# Computed values for crystals with the bcc structure: volume per atom and density

Calculated volume per atom and density are given for 6 crystals with the bcc structure. The calculations were done with r2SCAN+D4 in VASP.

\begin{tabular}{lrr}
\hline
crystal & volume per atom (Å³) & density (g/cm³) \\
\hline
K & 75.08 & 0.86 \\
Na & 38.47 & 0.99 \\
Li & 20.96 & 0.55 \\
Sb & 26.36 & 7.67 \\
Ba & 64.68 & 3.53 \\
In & 26.23 & 7.27 \\
\hline
\end{tabular}

Between density and volume per atom, no clear connection appears in this table. Density is the mean atomic mass divided by the volume per atom. With the mass in u and the volume in Å³, the quotient is multiplied by 1.6605 to give g/cm³. Of all entries, the volume per atom of K is largest (75.08 Å³). That of Li is smallest (20.96 Å³).